**Table of formation energy, Debye temperature and bulk modulus for crystals that contain niobium**

Here are the formation energy, Debye temperature and bulk modulus of 13 crystals that contain niobium, as obtained from PET-MAD-S 1.6 calculations with UPET 0.3.1.

| crystal | structure | formation energy (eV/atom) | elastic Debye temperature (K) | bulk modulus (GPa) |
|---|---|---|---|---|
| Nb2VSn | Ama2 | -0.148 | 314 | 141.3 |
| LiNbP2 | R-3m | -0.693 | 374 | 66.5 |
| Ti2NbCN2 | I4/mmm | -1.512 | 775 | 260.9 |
| NbRuGe | P-6m2 | -0.402 | 343 | 189.7 |
| NbVC2 | P4/mmm | -0.575 | 722 | 252.9 |
| Nb3WSi2 | C2 | -0.511 | 466 | 179.6 |
| NbVN2 | Pmm2 | -1.316 | 850 | 272.6 |
| HfNbMo2 | P2/m | -0.001 | 302 | 152.4 |
| Hf3Nb3CN5 | P2/m | -1.453 | 473 | 232.2 |
| Nb3VN5 | Cm | -1.213 | 659 | 223.9 |
| ZrTaNb2N4 | P-6m2 | -1.479 | 634 | 241.4 |
| Zr4HfNbN6 | Cm | -1.831 | 548 | 216.1 |
| HfTa2Nb4N7 | Cm | -1.282 | 506 | 258.2 |

The bulk modulus ranges from 66.5 GPa for LiNbP2 up to 272.6 GPa for NbVN2. There is a tendency for the bulk modulus to be higher where the Debye temperature is higher.

An exception to this is Nb3VN5 compared with HfTa2Nb4N7. Its Debye temperature is higher (659 K against 506 K), and still its bulk modulus (223.9 GPa) is lower than that of HfTa2Nb4N7 (258.2 GPa). LiNbP2 and HfNbMo2 are another exception: LiNbP2 has the higher Debye temperature (374 K against 302 K), yet its bulk modulus is lower, at 66.5 GPa compared with 152.4 GPa for HfNbMo2. Of these crystals, 7 contain nitrogen. Their mean bulk modulus is 243.6 GPa, while the others have a mean of 163.7 GPa.